**Calculated ionisation energy, effective hole mass, minimum direct gap and electron affinity for sheets that contain oxygen**

The table below lists the ionisation energy, effective hole mass, minimum direct gap and electron affinity of 8 sheets that contain oxygen, all calculated with rev-vdW-DF2 in VASP.

| crystal | form | ionisation energy (eV) | hole mass (mₑ) | minimum direct gap (eV) | electron affinity (eV) |
|---|---|---|---|---|---|
| PtO2 | 4 layers | 7.19 | 1.91 | 1.899 | 5.87 |
| TiGeO3 | single layer | 5.91 | 1.26 | 2.126 | 4.07 |
| Tl4O3 | 2 layers | 4.73 | 0.74 | 1.141 | 3.75 |
| GeO | 3 layers | 5.09 | 1.51 | 1.430 | 3.79 |
| As3H5O10 | single layer | 7.95 | 4.03 | 3.299 | 4.65 |
| ScHO2 | single layer | 5.35 | 0.78 | 3.759 | 1.59 |
| MgSnO2 | single layer | 5.28 | 1.61 | 2.244 | 3.38 |
| HfSnO3 | single layer | 5.67 | 1.64 | 3.906 | 2.13 |

The ionisation energy and the effective hole mass mostly rose together: crystals with a higher ionisation energy generally showed a larger effective hole mass. The tendency did not hold for TiGeO3 and MgSnO2. Although the ionisation energy of TiGeO3 was higher (5.91 eV, compared with 5.28 eV), its effective hole mass came out smaller (1.26 mₑ, compared with 1.61 mₑ). The ionisation energy ranged from 4.73 eV for Tl4O3 to 7.95 eV for As3H5O10, so these two crystals had the lowest and the highest ionisation energy in the set.